### Calculated lattice parameter a and density of crystals of the NiAs type

The table covers 8 crystals of the NiAs type. Its columns give the lattice parameter a and density, as calculated with MACE-MPA-0 in MACE 0.3.16. The column for mean atomic mass is taken from the formula of each crystal. It is not a calculated result.

| crystal | a (Å) | mean atomic mass (u) | density (g/cm³) |
|---|---|---|---|
| LaS | 3.977 | 85 | 5.45 |
| BaO | 3.864 | 77 | 5.88 |
| RhB | 3.370 | 57 | 9.21 |
| PtSn | 4.173 | 157 | 12.45 |
| PtGe | 3.860 | 134 | 12.68 |
| IrSn | 4.000 | 155 | 12.94 |
| PtPb | 4.368 | 201 | 14.50 |
| PtB | 3.659 | 103 | 15.70 |

Crystals with a larger lattice parameter a mostly have a higher mean atomic mass as well. LaS goes against this tendency when set beside PtGe. Its lattice parameter a is larger (3.977 Å against 3.860 Å). Its mean atomic mass is lower (85 u against 134 u). The smallest lattice parameter a is found for RhB, with 3.370 Å. The largest is found for PtPb, with 4.368 Å. The lattice parameter a of LaS and IrSn is nearly the same (3.977 Å and 4.000 Å). Their mean atomic mass values, 85 u and 155 u, are clearly apart.